This table holds the Young's modulus, mean nearest-neighbour distance and minimum optical phonon frequency of 13 crystals of space group C2/m that contain oxygen, calculated with SevenNet-0 in SevenNet.

| crystal | Young's modulus (GPa) | mean nearest-neighbour distance (Å) | min. optical phonon at Γ (cm⁻¹) |
|---|---|---|---|
| ZnSiO3 | 138 | 1.776 | 101.29 |
| Bi4AsIO4 | 63 | 2.476 | −61.52 |
| Al4GeO8 | 225 | 1.812 | 153.58 |
| LuGaAg2O4 | 91 | 2.080 | 61.32 |
| Mg2V2O7 | 92 | 1.808 | 65.50 |
| LuNiAg2O4 | 65 | 2.080 | 46.30 |
| In4SiO8 | 117 | 1.987 | −282.84 |
| Ge2OF5 | 63 | 1.851 | −70.98 |
| MgHfO3 | 96 | 1.971 | 55.44 |
| Al4SiO8 | 248 | 1.780 | 165.54 |
| Al4SnO8 | 197 | 1.838 | 129.28 |
| Mg5Cu2O7 | 142 | 2.114 | 126.17 |
| HfRuSn2O6 | 145 | 2.090 | 66.90 |

On the whole, the Young's modulus is higher where the minimum optical phonon frequency is higher. LuGaAg2O4 and In4SiO8 go against this. LuGaAg2O4 has the higher minimum optical phonon frequency of the two, 61.32 cm⁻¹ compared with −282.84 cm⁻¹, but its Young's modulus, 91 GPa, is lower than the 117 GPa of In4SiO8. For the phonons I wrote imaginary frequencies as negative values. If a structure has even one of these, it is not stable in the form given. Some of these crystals exist only on paper, and calculations of this kind cannot show which of them can be made.